Calculations with PBEsol in FLEUR provided the density of states near the Fermi level, maximum atomic spin moment and degree of spin polarisation near the Fermi level of the 8 crystals that contain iron collected in the following table. Structural relaxation preceded these calculations and was performed with r2SCAN.

\begin{tabular}{lrrr}
\hline
crystal & DOS within 0.2 eV of the Fermi level (states/eV per atom) & max. spin moment of an atom (μB) & degree of spin polarisation (\%) \\
\hline
Ba2TaFeO6 (P4/mmm) & 0.241 & 3.457 & 51 \\
Sr2HfFeO6 (Fm-3m) & 0.378 & 1.645 & 100 \\
Fe2NiSn (F-43m) & 0.774 & 2.764 & 45 \\
BiFeO3 (cubic perovskite) & 0.516 & 2.638 & 57 \\
MnAlFe2 (Heusler) & 0.568 & 2.627 & 91 \\
Fe2CoPb (F-43m) & 0.859 & 2.779 & 44 \\
InFeCo2 (Heusler) & 0.397 & 2.841 & 9 \\
FePdTe2 (P-3m1) & 1.253 & 2.639 & 54 \\
\hline
\end{tabular}

In the present set, the degree of spin polarisation near the Fermi level offers no clear indication of the density of states near the Fermi level. The highest density of states near the Fermi level in the table belongs to FePdTe2, with 1.253 states/eV per atom. The lowest density of states near the Fermi level is that of Ba2TaFeO6, with 0.241 states/eV per atom. A comparison of averages gives a mean density of states near the Fermi level of 0.378 states/eV per atom for the 3 crystals that contain oxygen, against 0.770 states/eV per atom for all other entries.